**Point defects in crystals that contain arsenic, computed outward shift of the neighbours and maximum shift of a host atom**

This table holds calculated outward shift of the neighbours and maximum shift of a host atom for 18 point defects in crystals that contain arsenic. The calculations used PBEsol as implemented in VASP 6.6.1.

\begin{tabular}{lrrrr}
\hline
crystal & crystal structure & defect & mean outward shift of neighbours (Å) & max. shift of a host atom (Å) \\
\hline
BaAgAs & P6\_3/mmc & Ag vacancy, cell of 23 atoms & 0.01 & 0.089 \\
GaIn3As2P2 & Pmm2 & As vacancy (next to 4 In), cell of 31 atoms & -0.26 & 0.532 \\
AlGa3AsP3 & R3m & P-on-As antisite, cell of 32 atoms & -0.06 & 0.071 \\
B5SbAs4 & R3m & As vacancy (site 2 of 4), cell of 29 atoms & 0.15 & 0.186 \\
In5As2P3 & Imm2 & P vacancy (site 1 of 2), cell of 29 atoms & -0.25 & 0.371 \\
Ti2AlPt2As & Pmn2\_1 & Al-on-Ti antisite (next to 2 Al, 3 As, 6 Pt and 4 Ti), cell of 24 atoms & 0.01 & 0.177 \\
GaIn4As2P3 & R3m & Ga-on-In antisite (site 1 of 4), cell of 30 atoms & -0.14 & 0.143 \\
AlIn4AsP4 & R3m & Al-on-P antisite (site 1 of 4), cell of 30 atoms & 0.11 & 0.153 \\
In4Sb2AsP & Pmm2 & Sb vacancy (site 1 of 2), cell of 31 atoms & -0.29 & 0.651 \\
Al5Ga3As8 & Cm & As vacancy (site 6 of 6), cell of 31 atoms & -0.24 & 0.493 \\
In4As3P & Amm2 & In vacancy (next to 4 As), cell of 31 atoms & -0.41 & 0.423 \\
AlGa2In2As5 & R3m & In-on-As antisite (site 2 of 5), cell of 30 atoms & 0.10 & 0.283 \\
AlAs & I-4m2 & As vacancy, −1\% biaxial strain in the (001) plane, cell of 31 atoms & -0.31 & 0.415 \\
GaInAsN & P3m1 & In-on-Ga antisite (next to 1 N), cell of 32 atoms & 0.17 & 0.171 \\
Ga3B2As5 & R3m & B-on-As antisite (site 4 of 5), cell of 30 atoms & -0.30 & 0.313 \\
In2SbAs & P3m1 & In vacancy (next to 1 As and 3 Sb), cell of 35 atoms & -0.52 & 0.569 \\
Al3Sb2As & Imm2 & Sb-on-Al antisite (next to 1 As and 3 Sb), cell of 30 atoms & 0.26 & 0.362 \\
In3SbAs2 & P3m1 & As vacancy (site 1 of 2), cell of 23 atoms & -0.35 & 1.163 \\
\hline
\end{tabular}

Range of the maximum shift of a host atom: from 0.071 Å for the P-on-As antisite in AlGa3AsP3 to 1.163 Å for the As vacancy in In3SbAs2. Where the maximum shift of a host atom is larger, the outward shift of the neighbours is usually smaller. The Sb-on-Al antisite in Al3Sb2As has a larger maximum shift of a host atom than the P-on-As antisite in AlGa3AsP3 (0.362 Å against 0.071 Å). Its outward shift of the neighbours is nevertheless larger: 0.26 Å against -0.06 Å.